Here we look at 9 crystals that contain zirconium. The table shows their band gaps. We calculated these values with PBE, using GPAW. Keep in mind how the structures were prepared. They were relaxed earlier with LDA. One column is different from the others. The mean atomic mass comes from the formula, not from the calculations.

```
crystal        structure  band gap (eV)  mean atomic mass (u)
ZrHfO4              Pmmn           4.22                 55.62
ZrHfO4            P2_1/c           3.83                 55.62
BaSrZr2O6           Pmm2           3.36                 50.34
BaSrZrTiO6          Pmmm           2.40                 46.00
Zr2GeSnO8           Immm           1.75                 41.81
ZrTiPb2S2O4         I4mm           1.27                 68.16
Sc2ZrHfIn2Co4       Amm2           0.00                 82.50
ZrTa2Fe           P4/mmm           0.00                127.24
Zr2Pt2SiGe3         Pmm2           0.00                102.32
```

The table contains 6 crystals that contain oxygen. For these, the mean band gap comes to 2.80 eV. For all others it comes to 0.00 eV. The band gap and the mean atomic mass tend to move in opposite directions. Where the band gap is larger, the mean atomic mass is usually lower. A few crystals may not follow this. Not every crystal follows this trend. Compare ZrHfO4 (Pmmn) with Zr2GeSnO8. ZrHfO4 (Pmmn) has the larger band gap of the two, 4.22 eV against 1.75 eV. Yet its mean atomic mass is higher, 55.62 u against 41.81 u. ZrHfO4 (P2_1/c) and BaSrZrTiO6 give a further exception. Look first at the band gap. ZrHfO4 (P2_1/c) has 3.83 eV, and BaSrZrTiO6 has 2.40 eV. Now look at the mean atomic mass. ZrHfO4 (P2_1/c) has 55.62 u, and BaSrZrTiO6 has 46.00 u. So the mean atomic mass of ZrHfO4 (P2_1/c) is higher, even though its band gap is larger.